**Volume per atom and band gap of crystals of three elements**

The following table gives the volume per atom and band gap of 7 crystals of three elements, as calculated with r2SCAN in VASP.

| crystal | structure | volume per atom (Å³) | band gap (eV) |
|---|---|---|---|
| Cd2HgTe3 | Pm | 35.4 | 0.50 |
| K2GeBr6 | P4/mnc | 31.2 | 1.30 |
| Rb2PdCl6 | Fm-3m | 27.2 | 1.43 |
| In2AsP | Pmc2_1 | 27.1 | 0.58 |
| CaAgAs | P-62m | 21.4 | 0.00 |
| NiIrGe | Pmn2_1 | 13.2 | 0.00 |
| ScAlN2 | P-6m2 | 11.7 | 2.23 |

The values in the table gave no indication that the band gap depended on the volume per atom in a systematic way.